Using VASP at the r2SCAN level, we calculated the densities of states near the Fermi level of 8 crystals of space group I4/mmm. The values are listed below. Each crystal structure was first relaxed with PBEsol, and the calculations were then performed on the relaxed structures. Note the mean atomic mass column: it comes straight from the formula rather than from the calculations.

| crystal | DOS within 0.2 eV of the Fermi level (states/eV per atom) | mean atomic mass (u) |
|---|---|---|
| AlPd7 | 1.024 | 96 |
| HfPd2Si2 | 0.452 | 90 |
| SrPd2As2 | 0.368 | 90 |
| Hf4TiN5 | 0.332 | 83 |
| CaCu2Ge2 | 0.290 | 62 |
| LaCu2Si2 | 0.267 | 64 |
| BaAl2Si2 | 0.220 | 49 |
| WSi2 | 0.068 | 80 |

If the crystals are compared in pairs, the one with the higher density of states near the Fermi level usually also has the higher mean atomic mass. CaCu2Ge2 and WSi2 go against this tendency. The density of states near the Fermi level is higher for CaCu2Ge2 (0.290 states/eV per atom) than for WSi2 (0.068 states/eV per atom), whereas the mean atomic mass of CaCu2Ge2, 62 u, is lower than that of WSi2, 80 u.